The table lists work function, mean nearest-neighbour distance and net spin moment per atom for 6 films with (111) faces. All values were calculated with PBEsol in VASP.

| crystal | crystal structure | film | work function (eV) | mean nearest-neighbour distance (Å) | net moment per atom (μB) |
|---|---|---|---|---|---|
| GdPd3(111) | Cu3Au type | 9.4 Å | 4.066 | 2.819 | 1.768 |
| ZrTi(111) | – | 10 Å, Ti at the surface | 3.939 | 2.878 | 0.524 |
| Pr(111) | fcc | 5.2 Å | 3.430 | 3.177 | 2.565 |
| Co3Pt2(111) | – | 10 Å, Pt at the surface | 5.306 | 2.435 | 1.101 |
| Co3Pd2(111) | – | 10 Å, Pd at the surface | 5.110 | 2.437 | 1.101 |
| Fe(111) | – | 12 Å, Fe at the surface | 4.058 | 2.362 | 2.265 |

There is a tendency here. Crystals with a larger work function usually have a smaller mean nearest-neighbour distance. Co3Pd2(111) goes against this: its work function is larger than that of Fe(111) (5.110 eV against 4.058 eV), yet its mean nearest-neighbour distance is larger (2.437 Å against 2.362 Å). The mean nearest-neighbour distance of Pr(111) is 3.177 Å, the largest here. The mean nearest-neighbour distance of Fe(111) is 2.362 Å, the smallest here.